**Calculated minimum direct gap and volume per atom of crystals of space group Amm2**

The following table contains the calculated minimum direct gap and volume per atom for 19 crystals of space group Amm2. All values were obtained with PBEsol in GPAW.

| crystal | minimum direct gap (eV) | volume per atom (Å³) |
|---|---|---|
| MgCd3Se2S2 | 1.07 | 25.748 |
| BaSr3HF7 | 4.70 | 16.827 |
| PbTiO3 | 2.26 | 12.374 |
| ZrTiPb2S6 | 0.92 | 23.806 |
| Ag5PS4Cl2 | 1.56 | 20.556 |
| ZrHf3O8 | 4.41 | 10.944 |
| TiGeO3 | 2.30 | 12.003 |
| HfPbO3 | 2.76 | 14.252 |
| HfTiPb2S6 | 0.96 | 23.547 |
| CsRbAu2O4 | 1.77 | 23.165 |
| KScZr2O6 | 3.76 | 13.844 |
| Al4AsP3 | 1.31 | 21.103 |
| Al4As3P | 1.29 | 22.325 |
| Sr2NbSbO6 | 2.65 | 14.738 |
| RbKAu2O4 | 1.83 | 20.583 |
| NbO2F | 2.20 | 14.889 |
| Al8Sb6AsP | 0.68 | 27.066 |
| NaAgCl2 | 2.02 | 21.948 |
| YVPb2O6 | 2.57 | 15.252 |

In most cases, a larger minimum direct gap was accompanied by a smaller volume per atom. For BaSr3HF7 and PbTiO3, the relation was reversed: BaSr3HF7 had the larger minimum direct gap (4.70 eV, compared with 2.26 eV), yet its volume per atom (16.827 Å³) was larger than that of PbTiO3 (12.374 Å³). Grouping the crystals showed that the 10 that contain oxygen had an average volume per atom of 15.204 Å³, while the remaining ones had an average of 22.547 Å³. The largest volume per atom in the set belonged to Al8Sb6AsP, at 27.066 Å³, while ZrHf3O8 had the smallest volume per atom, at 10.944 Å³.